Calculated mean nearest-neighbour distance and density for crystals of two elements

Below, the mean nearest-neighbour distance and density of 8 crystals of two elements are shown. These values were obtained from r2SCAN calculations in VASP 6.6.1. Unlike the other columns, the mean atomic mass is taken from the formula. No calculation is needed for it.

| crystal | mean nearest-neighbour distance (Å) | density (g/cm³) | mean atomic mass (u) |
|---|---|---|---|
| Li3N (P6_3/mmc) | 2.0459 | 1.7 | 9 |
| Ni3N (P6_322) | 1.8687 | 8.2 | 48 |
| PdSi2 (Pnnm) | 2.3977 | 5.7 | 54 |
| CoPd (R-3m) | 2.6355 | 10.5 | 83 |
| ZrSe2 (fluorite) | 2.8510 | 5.8 | 83 |
| GaIn (Cmmm) | 3.0368 | 6.9 | 92 |
| In3Cu (P3m1) | 2.9159 | 7.6 | 102 |
| ScAu3 (P6_3/mmc) | 2.9288 | 14.6 | 159 |

Of all entries, the mean nearest-neighbour distance of GaIn is largest (3.0368 Å). That of Ni3N is smallest (1.8687 Å). A tendency is seen between mean nearest-neighbour distance and mean atomic mass. Where the mean nearest-neighbour distance is larger, the mean atomic mass is mostly higher too. One exception is Li3N compared with Ni3N: Li3N has the larger mean nearest-neighbour distance of the two (2.0459 Å against 1.8687 Å), yet its mean atomic mass is lower (9 u against 48 u).